The following table contains 7 crystals of space group P2_1/c. For each, the lattice parameter a and band gap were computed with HSE06 in VASP.

| crystal | a (Å) | band gap (eV) |
|---|---|---|
| AgPbAsS3 | 5.999 | 2.049 |
| MgAs4 | 5.368 | 0.695 |
| MgAs2P2 | 5.290 | 0.786 |
| MgP4 | 5.158 | 1.209 |
| ZrO2 | 5.153 | 5.314 |
| HfO2 | 5.097 | 5.649 |
| TaNO | 4.966 | 3.130 |

No crystal in the table exceeds the lattice parameter a of AgPbAsS3, which is 5.999 Å, and none falls below that of TaNO, which is 4.966 Å. Crystals with a larger lattice parameter a tend to have a smaller band gap, although the relation is not strict.

Not every pair follows the trend, however. AgPbAsS3 has a larger lattice parameter a than MgAs2P2, with 5.999 Å compared with 5.290 Å, but its band gap of 2.049 eV is larger than the 0.786 eV of MgAs2P2. MgP4 and ZrO2 differ little in lattice parameter a, with 5.158 Å and 5.153 Å respectively, but considerably in band gap, with 1.209 eV and 5.314 eV. For the 3 crystals that contain arsenic, the lattice parameter a averages 5.552 Å. The corresponding figure for the other crystals is 5.094 Å.